Crystals that contain tin: mean nearest-neighbour distance and density

The table below lists the mean nearest-neighbour distance and density of 11 crystals that contain tin, calculated with PET-OMat-S in UPET 0.3.1. Mean atomic masses were obtained from the formulas, not from the calculations.

```
crystal,mean nearest-neighbour distance (Å),mean atomic mass (u),density (g/cm³)
Mn3CuAu2Sn2 (Amm2),2.81,107,10.49
Ni3CuSn2Bi (Cm),2.57,98,9.29
SnPb (I-4m2),3.18,163,8.82
TiWSn6 (C2/m),2.95,118,8.60
Sn3Pb5Se8 (P2/m),3.05,126,7.19
Zn2SnTe2Se (P-3m1),2.88,97,6.46
NaSn5 (P-42_1m),2.94,103,5.53
ScSnSe2I (I-4m2),2.78,90,4.36
Rb2SnBr6 (Fm-3m),2.93,85,3.81
KSnS2 (R-3m),2.88,55,3.52
Si8Ge3Sn (P1),2.40,47,3.49
```

At 3.18 Å, the mean nearest-neighbour distance of SnPb is the largest in the table, while Si8Ge3Sn has the smallest, 2.40 Å. In general, a larger mean nearest-neighbour distance goes with a higher mean atomic mass in this table, though not in every case. One case against the tendency: KSnS2, with a larger mean nearest-neighbour distance than Ni3CuSn2Bi (2.88 Å against 2.57 Å), has a mean atomic mass of 55 u, which is lower than the 98 u of Ni3CuSn2Bi.